This table holds calculated values of change in volume per atom and distance to the site's neighbours for 17 point defects in crystals that contain zirconium. The calculations used r2SCAN and were run in VASP.

```
crystal     crystal structure                      defect  change in volume (%)  mean distance to neighbours (Å)
Zr4Ti4N5                P-4m2                       10% C                  0.68                           2.2186
ZrNb2CN2                 Immm  Hf-doped, cell of 30 atoms                 -0.29                           2.2401
ZrN                 rock salt   B-doped, cell of 32 atoms                  1.23                           2.3016
Zr2AlC               P6_3/mmc   B-doped, cell of 32 atoms                  0.88                           2.3431
ZrHfN2                  P-6m2  Na-doped, cell of 36 atoms                  0.26                           2.3653
ZrHf3C2N2                Pmm2                     12.5% O                  0.15                           2.3762
Zr2InN               P6_3/mmc                       25% P                  5.35                           2.5024
ZrTaSi2                  R-3m  Ti-doped, cell of 28 atoms                 -1.20                           2.5866
ZrSe2                  P2_1/c                      25% Ta                 -3.11                           2.6705
Ba3Zr2O7               I4/mmm  Cl-doped, cell of 24 atoms                  4.02                           2.6992
ZrMo2             cubic Laves                    6.25% Nb                  0.47                           2.7176
ZrTiPd2Si4                 Pm                    12.5% Ge                  1.46                           2.7311
ZrTiSi4                  F222  Hf-doped, cell of 36 atoms                 -0.33                           2.7513
Zr5Sb4               P6_3/mcm                       5% Hf                 -0.21                           3.0015
ZrAlCu                   Imma                      25% Hf                 -0.71                           3.0461
ZrZn2             cubic Laves   Y-doped, cell of 24 atoms                  1.52                           3.1299
Sc9ZrIn2               P4/mmm                    11.1% Hf                 -1.20                           3.1668
```

Knowing the change in volume per atom of a crystal here says little about its distance to the site's neighbours. At the top of the change in volume per atom range stands Zr2InN with 25% P with 5.35 %. At the bottom stands ZrSe2 with 25% Ta with -3.11 %.